Listed below are 11 titanium-doped crystals together with their distance to the site's neighbours, change in volume per atom and maximum gap near the Fermi level. These values were obtained from calculations with PBEsol performed in GPAW 26.7.0.

<table>
<tr><th>crystal</th><th>crystal structure</th><th>defect</th><th>mean distance to neighbours (Å)</th><th>change in volume (%)</th><th>max. gap near the Fermi level (eV)</th></tr>
<tr><td>SnS2</td><td>Fd-3m</td><td>Ti-doped, cell of 24 atoms</td><td>2.4554</td><td>-1.92</td><td>0.6</td></tr>
<tr><td>SrHfO3</td><td>cubic perovskite</td><td>Ti-doped, cell of 40 atoms</td><td>1.9835</td><td>-1.80</td><td>2.9</td></tr>
<tr><td>Ga2InAs3</td><td>I-4m2</td><td>Ti-doped, cell of 30 atoms</td><td>2.4850</td><td>-1.04</td><td>0.6</td></tr>
<tr><td>ScAl2InO6</td><td>R3</td><td>Ti-doped, cell of 40 atoms</td><td>2.0586</td><td>-0.55</td><td>3.6</td></tr>
<tr><td>TaCu3Se3S</td><td>R3m</td><td>Ti-doped, cell of 32 atoms</td><td>2.3813</td><td>-0.53</td><td>1.5</td></tr>
<tr><td>VAlSe4</td><td>I-4</td><td>Ti-doped, cell of 30 atoms</td><td>2.3847</td><td>-0.14</td><td>0.4</td></tr>
<tr><td>ScAlIn2O6</td><td>R3</td><td>Ti-doped, cell of 40 atoms</td><td>2.0224</td><td>-0.05</td><td>2.8</td></tr>
<tr><td>Al3As2P</td><td>Imm2</td><td>Ti-doped, cell of 30 atoms</td><td>2.4636</td><td>0.53</td><td>1.1</td></tr>
<tr><td>VGaC2</td><td>R3m</td><td>Ti-doped, cell of 28 atoms</td><td>2.0405</td><td>0.95</td><td>0.6</td></tr>
<tr><td>YVO4</td><td>I4_1/amd</td><td>Ti-doped, cell of 36 atoms</td><td>1.8022</td><td>1.08</td><td>2.9</td></tr>
<tr><td>Al2CO</td><td>P-6m2</td><td>Ti-doped, cell of 32 atoms</td><td>2.0591</td><td>1.10</td><td>1.6</td></tr>
</table>

The maximum gap near the Fermi level ranged from 0.4 eV for Ti-doped VAlSe4 to 3.6 eV for Ti-doped ScAl2InO6. Crystals with a larger distance to the site's neighbours generally had a smaller maximum gap near the Fermi level. A comparison of Ti-doped TaCu3Se3S and Ti-doped VGaC2 gave a contrary result: Ti-doped TaCu3Se3S had a larger distance to the site's neighbours (2.3813 Å, against 2.0405 Å for Ti-doped VGaC2), but its maximum gap near the Fermi level was larger (1.5 eV, against 0.6 eV). Averaged over the 5 crystals that contain oxygen, the maximum gap near the Fermi level was 2.8 eV, compared with 0.8 eV for the remaining crystals. The distance to the site's neighbours was almost equal for Ti-doped ScAl2InO6 (2.0586 Å) and Ti-doped Al2CO (2.0591 Å), whereas the maximum gap near the Fermi level was 3.6 eV for the former and 1.6 eV for the latter.